**Crystals that contain vanadium: formation energy, elastic constant C44 and shear modulus**

Calculations with PBEsol in the unnamed plane-wave code provide the formation energy, elastic constant C44 and shear modulus of the 15 crystals that contain vanadium gathered in the table below.

```
crystal,structure,formation energy (eV/atom),C44 (GPa),shear modulus (GPa)
Li4TaV2BiO12,R3,-2.14,41.19,52.4
VWC2,P-4m2,0.29,51.11,57.8
V7Ni,I4/mmm,-0.07,56.35,68.0
Ta6V7,R-3m,-0.07,57.47,57.3
VWCS,R3m,-0.43,69.45,89.2
VSiC2,P6_3mc,0.10,69.79,99.5
NbVCO,P3m1,-1.20,86.94,131.5
V6CoRh,Pm-3,-0.27,95.92,115.4
K2TaVO6,Fm-3m,-2.45,111.66,114.7
VAl2Mo5,P-4m2,-0.25,111.72,127.3
VAlC2,R-3m,-0.03,130.81,153.0
VW3N4,P-6m2,-0.59,163.92,210.6
NbV3C4,Pm-3m,-0.49,190.23,223.8
V2W3C5,P-6m2,-0.21,203.58,220.4
NbVBC,P3m1,-0.57,226.24,158.8
```

Of the crystals listed, NbV3C4 has the highest shear modulus, 223.8 GPa, and Li4TaV2BiO12 the lowest, at 52.4 GPa. Comparing the elastic constant C44 with the shear modulus, one finds that the two mostly rise together, a higher elastic constant C44 going with a higher shear modulus in most of the table. Compare K2TaVO6 and NbVCO. Although the elastic constant C44 of K2TaVO6 is higher (111.66 GPa against 86.94 GPa), its shear modulus (114.7 GPa) is lower than the 131.5 GPa of NbVCO. A mean shear modulus of 74.8 GPa is found for the 3 crystals that contain tantalum, and of 137.9 GPa for the rest.